**Calculated maximum atomic spin moment and band gap on the k-point mesh of crystals that contain lanthanum**

For 6 crystals that contain lanthanum, the maximum atomic spin moment and band gap on the k-point mesh were calculated with r2SCAN using VASP 6.6.1, and the values are given below. Before the values were calculated, the structures were relaxed with PBE+U. A gap below 0.1 eV counts as zero. Unlike the other columns, the mean atomic mass follows directly from the formula.

| crystal | mean atomic mass (u) | max. spin moment of an atom (μB) | gap on the k-point mesh (eV) |
|---|---|---|---|
| K2La2V3O10 (I4/mmm) | 39 | 1.0 | 0.00 |
| LaFeO3 (R-3c) | 49 | 4.0 | 1.85 |
| Sr2LaCo3O7 (P2) | 46 | 2.5 | 0.00 |
| Ba2La2Mn4O11 (Cmmm) | 50 | 3.7 | 0.00 |
| CaLaV2O6 (P2_1) | 38 | 1.5 | 0.00 |
| La3FePbO8 (Cmcm) | 62 | 3.9 | 0.57 |

Crystals with a larger maximum atomic spin moment tend to have a larger band gap on the k-point mesh as well. The smallest maximum atomic spin moment was calculated for K2La2V3O10 and the largest for LaFeO3, with values of 1.0 μB and 4.0 μB respectively.